# Elastic constant C33 and elastic constant C12, crystals of space group R3

Listed here are 13 crystals of space group R3 and their elastic constant C33 and elastic constant C12, each value calculated by MACE with MACE-MPA-0.

| crystal | C33 (GPa) | C12 (GPa) |
|---|---|---|
| GaIn6Sb7 | 79 | 29.4 |
| Cu2SiGeO6 | 255 | 172.1 |
| La5AlO9 | 131 | 93.4 |
| Sc2Al3In3O12 | 254 | 148.5 |
| TiMn2SnO6 | 213 | 143.2 |
| HfTiCd2O6 | 150 | 116.7 |
| Li2TiWO6 | 198 | 54.0 |
| VCo3Si3Ge | 311 | 136.5 |
| GaIn6P7 | 124 | 49.6 |
| HfZnCdSnO6 | 225 | 139.4 |
| ScTi2FeO6 | 192 | 141.4 |
| Co4SiGe3 | 324 | 125.7 |
| GaIn6As7 | 96 | 38.6 |

On the whole, elastic constant C12 follows elastic constant C33: the higher the elastic constant C33, the higher the elastic constant C12, with exceptions. Co4SiGe3 and TiMn2SnO6 go against this: Co4SiGe3 has the higher elastic constant C33 (324 GPa against 213 GPa) but the lower elastic constant C12 (125.7 GPa against 143.2 GPa). For the 3 crystals that contain germanium, mean elastic constant C33 is 297 GPa. For all others it is 166 GPa.

These results do not tell whether every crystal here can be made, and some exist only on paper.